Change in volume per atom and gap between filled and empty levels across a set of molybdenum-doped crystals

The table below gives the change in volume per atom and gap between filled and empty levels of 11 molybdenum-doped crystals, calculated with r2SCAN+rVV10 in the unnamed plane-wave code.

```
crystal	crystal structure	defect	change in volume (%)	gap between filled and empty levels (eV)
InCuSe2	I-42d	Mo-doped, cell of 32 atoms	-1.113	0.000
CdSiP2	I-42d	Mo-doped, cell of 40 atoms	-0.901	0.771
KLi4NbO5	P-1	Mo-doped, cell of 44 atoms	-0.218	0.977
WS2	R3m	Mo-doped, cell of 48 atoms	-0.013	1.145
ZnTe	zinc blende	Mo-doped, cell of 32 atoms	0.286	0.817
TiO2	rutile	Mo-doped, cell of 48 atoms	0.655	0.281
Si	Cmcm	Mo-doped, cell of 36 atoms	1.106	0.439
SiC	P6_3mc	Mo-doped, cell of 48 atoms	1.589	0.472
GaCuSe2	I-42d	Mo-doped, cell of 32 atoms	1.962	0.000
ZnO	wurtzite	Mo-doped, cell of 36 atoms	2.380	0.000
Al2GaInO6	R3	Mo-doped, cell of 40 atoms	2.857	1.010
```

The gap between filled and empty levels and the change in volume per atom of these crystals do not follow each other in any clear way. The change in volume per atom runs from -1.113 % for Mo-doped InCuSe2 up to 2.857 % for Mo-doped Al2GaInO6.